**Work function and net spin moment per atom of films that contain nickel**

Listed here are 10 films that contain nickel with their work function and net spin moment per atom, as calculated with AM05 in SIESTA. The structures used here had been relaxed beforehand with PBE, not with the method of the calculations themselves.

```
crystal	crystal structure	film	work function (eV)	net moment per atom (μB)
Ni3Pd(111)	Cu3Au type	8.4 Å	4.84	0.604
Fe2Ni2Pt(001)	–	13 Å, Pt at the surface	4.80	1.486
Fe5Ni4Pt(110)	Pmmm	8.4 Å	4.79	1.712
Fe2NiRu(110)	P4/mmm	6.3 Å	4.70	1.779
Fe2CoNi(110)	P4/mmm	6.2 Å	4.55	2.038
FeNi2(110)	I4/mmm	8.9 Å	4.38	1.355
Fe2Ni2Pd(001)	–	13 Å, Pd at the surface	4.34	1.466
Fe3Ni2Sb10(001)	–	8 Å, Ni at the surface	4.29	0.250
Fe2Ni3(001)	–	13 Å, Ni at the surface	4.12	1.498
Fe2CoNi2(001)	–	13 Å, Co at the surface	3.93	1.689
```

Of the crystals listed, Fe2CoNi(110) has the largest net spin moment per atom, 2.038 μB, and Fe3Ni2Sb10(001) the smallest, 0.250 μB. I find no clear connection between net spin moment per atom and work function among these crystals.